Sheets that contain selenium: layer spacing and mean nearest-neighbour distance

Each row holds one of 9 sheets that contain selenium. The columns give the layer spacing and mean nearest-neighbour distance, calculated with MACE-MPA-0+D3(BJ) in MACE.

```
crystal	form	layer spacing (Å)	mean nearest-neighbour distance (Å)
MoSe2	3 layers	6.5034	2.53
Hf4Se3S5	2 layers	5.8515	2.56
Nb2SeS3Br4	2 layers	6.3063	2.43
InSbTe2Se	2 layers	9.6618	2.92
GaSbTeSe2	3 layers	9.3779	2.74
ScSbTeSe2	2 layers	9.5108	2.80
WMoSe4	5 layers	6.6010	2.53
GaInSeS	2 layers	8.1564	2.52
Y2Bi2Te3Se3	2 layers	10.0913	2.94
```

In most cases, the crystal with the larger layer spacing also has the larger mean nearest-neighbour distance. Some pairs break this pattern. GaInSeS and Hf4Se3S5 form an exception. The layer spacing of GaInSeS is 8.1564 Å, against 5.8515 Å for Hf4Se3S5. The mean nearest-neighbour distance of GaInSeS is 2.52 Å, which is smaller than the 2.56 Å of Hf4Se3S5. Y2Bi2Te3Se3 has the largest mean nearest-neighbour distance, with 2.94 Å. Nb2SeS3Br4 has the smallest, with 2.43 Å.